Calculations with PBE+D4, run in CP2K, provide the formation energy and mean nearest-neighbour distance of the 8 crystals that contain carbon listed below. The column for mean atomic mass follows from the formula of each crystal and does not depend on the calculations.

| crystal | structure | mean atomic mass (u) | formation energy (eV/atom) | mean nearest-neighbour distance (Å) |
|---|---|---|---|---|
| SiC | WC type | 20.05 | 1.01 | 2.071 |
| SiC | Cm | 20.05 | 0.58 | 1.786 |
| SiC | rock salt | 20.05 | 0.40 | 2.006 |
| SiC | R-3m | 20.05 | 0.02 | 1.755 |
| SiC | zinc blende | 20.05 | -0.31 | 1.880 |
| NaLiCO3 | C2/m | 14.99 | -1.75 | 1.590 |
| Na2CO3 | C2/m | 17.66 | -1.76 | 1.674 |
| Li2CO3 | C2/m | 12.31 | -1.84 | 1.550 |

Of all the entries, SiC (WC type) shows the highest formation energy (1.01 eV/atom) and Li2CO3 the lowest (-1.84 eV/atom). A higher formation energy is usually accompanied by a larger mean nearest-neighbour distance in this table.

An exception is SiC (Cm) compared with SiC (rock salt). Its formation energy is higher: 0.58 eV/atom versus 0.40 eV/atom. Its mean nearest-neighbour distance is smaller: 1.786 Å versus 2.006 Å. For the 3 crystals that contain oxygen, the formation energy averages -1.78 eV/atom. The other crystals have a mean value of 0.34 eV/atom.